# Computed minimum optical phonon frequency, maximum zone-centre phonon frequency without LO shift and density of states near the Fermi level of crystals of two elements

Here are 11 crystals of two elements. For each one we give the minimum optical phonon frequency, maximum zone-centre phonon frequency without LO shift and density of states near the Fermi level, calculated with rev-vdW-DF2 in CP2K.

```
crystal,structure,min. optical phonon at Γ (cm⁻¹),"max. phonon at Γ, no LO shift (cm⁻¹)",DOS within 0.2 eV of the Fermi level (states/eV per atom)
TaN,WC type,519.26,549,0.030
NbN,WC type,512.60,537,0.119
SrN2,I4/mmm,245.67,1496,0.520
Ti2Si,R-3m,238.74,407,0.538
Al2Ni,CdI2 type,165.68,348,0.424
TiS2,CdI2 type,152.08,365,0.157
AlC,P6_3/mmc,139.91,655,0.549
MoAs,I4_1md,119.83,279,0.739
TaAg,P4/nmm,111.41,163,0.809
PbC3,P-4m2,-31.93,853,0.373
IrSe2,rutile,-97.68,274,1.151
```

IrSe2 has the highest density of states near the Fermi level in the table, at 1.151 states/eV per atom. TaN has the lowest density of states near the Fermi level, at 0.030 states/eV per atom. The minimum optical phonon frequency and the density of states near the Fermi level mostly move in opposite directions here. Where the minimum optical phonon frequency is higher, the density of states near the Fermi level is usually lower. SrN2 and TiS2 break the pattern. SrN2 has the higher minimum optical phonon frequency, at 245.67 cm⁻¹ against 152.08 cm⁻¹. Its density of states near the Fermi level, 0.520 states/eV per atom, is higher than the 0.157 states/eV per atom of TiS2. The same happens with Ti2Si and PbC3. Ti2Si has a higher minimum optical phonon frequency than PbC3 (238.74 cm⁻¹ vs. -31.93 cm⁻¹). But the density of states near the Fermi level of Ti2Si is higher: 0.538 states/eV per atom vs. 0.373 states/eV per atom.

A quick word on the phonon table. Negative entries are not real negative frequencies. They mark imaginary ones, and those show that this form of the structure is not stable.